The elastic constant C13 and elastic constant C33 of crystals that contain antimony from calculation

For 12 crystals that contain antimony, the table gives the elastic constant C13 and elastic constant C33 as calculated with SevenNet-l3i5 in SevenNet 0.13.0.

```
crystal      structure  C13 (GPa)  C33 (GPa)
Fe2SbP           P-6m2     127.16      191.7
Hf6BiSb          P-6m2      92.56      186.7
Ni3Sn2Sb        P6/mmm      77.93      164.6
InCoAu2Sb         P3m1      58.64       53.2
SrPbSb4O12       P-31m      47.58       98.7
Al2SbP           P-4m2      47.48       91.3
Ag3Bi2SbSe6      P-3m1      45.53       64.3
Al8SbAs3P4         R3m      38.20      119.3
AlGaSbAs           R3m      31.58       94.2
AlIn6Sb7            R3      27.55       59.1
AlGaIn2Sb4         R3m      22.43       58.7
AlGaInSb3         P3m1      21.16       58.5
```

The crystals with a higher elastic constant C13 mostly also have a higher elastic constant C33. Against this tendency, InCoAu2Sb has a higher elastic constant C13 than AlGaSbAs (58.64 GPa and 31.58 GPa) and still a lower elastic constant C33 (53.2 GPa and 94.2 GPa). The mean elastic constant C13 is 31.40 GPa for the 6 crystals that contain aluminium and 74.90 GPa for the others. Fe2SbP has the highest elastic constant C13 in the table (127.16 GPa), and AlGaInSb3 has the lowest elastic constant C13 (21.16 GPa). These results say nothing about whether each crystal can be made, and some of them have only been proposed on paper.